**Calculated effective electron mass, effective hole mass and mean nearest-neighbour distance of crystals of space group P2_1/c**

For 9 crystals of space group P2_1/c, I calculated the effective electron mass, effective hole mass and mean nearest-neighbour distance with r2SCAN as implemented in the unnamed code. The results are collected in the following table. Unlike the other columns, the mean atomic mass was not calculated but obtained from the formula.

| crystal | electron mass (mₑ) | hole mass (mₑ) | mean nearest-neighbour distance (Å) | mean atomic mass (u) |
|---|---|---|---|---|
| IrSnSe | 2.1 | 0.34 | 2.5239 | 130.0 |
| BaSnS2 | 0.7 | 0.51 | 2.7098 | 80.0 |
| NaSb | 0.3 | 0.69 | 3.0483 | 72.4 |
| SrSnS2 | 0.4 | 0.31 | 2.7005 | 67.6 |
| ZrTiO4 | 1.0 | 2.55 | 1.9744 | 33.8 |
| MgInPO5 | 0.5 | 4.20 | 1.6986 | 31.3 |
| ScAl2GaO6 | 0.4 | 1.46 | 1.8348 | 26.5 |
| V2O5 | 1.0 | 3.48 | 1.6722 | 26.0 |
| TiSiO4 | 1.6 | 1.71 | 1.7964 | 23.3 |

I obtain the largest mean nearest-neighbour distance for NaSb, with 3.0483 Å, and the smallest for V2O5, with 1.6722 Å. In general, the mean nearest-neighbour distance is larger where the mean atomic mass is higher, though not in every case. This does not hold for IrSnSe and NaSb. Although the mean atomic mass of IrSnSe is higher (130.0 u compared with 72.4 u), its mean nearest-neighbour distance of 2.5239 Å is smaller than the 3.0483 Å of NaSb.